# Point defects in crystals that contain gallium: distance to the site's neighbours, change in volume per atom and substitution energy

The values in the table are computed ones: the distance to the site's neighbours, change in volume per atom and substitution energy of 11 point defects in crystals that contain gallium, from PBEsol runs in VASP 6.6.1.

| crystal | crystal structure | defect | mean distance to neighbours (Å) | change in volume (%) | substitution energy (eV) |
|---|---|---|---|---|---|
| GaIn2Sb3 | P3m1 | Pb-doped, cell of 24 atoms | 2.9320 | 1.724 | 0.87 |
| YGa4InN6 | P3m1 | As-doped, cell of 36 atoms | 2.4161 | 3.818 | 1.02 |
| GaInAsP | P3m1 | Zn-doped, cell of 32 atoms | 2.3948 | −2.274 | −0.05 |
| GaIn2P3 | P3m1 | Mg-doped, cell of 24 atoms | 2.4902 | −0.731 | 0.16 |
| AlGaPN | P3m1 | Fe-doped, cell of 36 atoms | 2.1679 | −0.822 | 1.45 |
| LiGaPb2O6 | P-31m | Sb-doped, cell of 30 atoms | 1.9995 | 4.033 | −3.34 |
| GaBP2 | P3m1 | Zn-doped, cell of 36 atoms | 2.2524 | −0.876 | 0.17 |
| Al2Ga2As3P | Pm | Fe-doped, cell of 32 atoms | 2.3608 | −0.485 | 1.97 |
| GaIn3P4 | P-43m | Pb-doped, cell of 32 atoms | 2.6932 | 2.899 | 1.72 |
| GaAgTe2 | I-42d | P-doped, cell of 32 atoms | 2.7035 | 0.632 | 2.16 |
| Ga4As2PN | I-4 | Si-doped, cell of 32 atoms | 2.3457 | 4.108 | 1.65 |

The largest change in volume per atom belongs to Si-doped Ga4As2PN (4.108 %), the smallest change in volume per atom to Zn-doped GaInAsP (−2.274 %). Taken side by side, the substitution energy and the change in volume per atom of these crystals scatter without a clear pattern. The mean change in volume per atom is 0.260 % among the 7 crystals that contain phosphorus and 2.552 % among the rest. We treat the defects as neutral, and the defect energies assume that atoms are exchanged with the pure elements.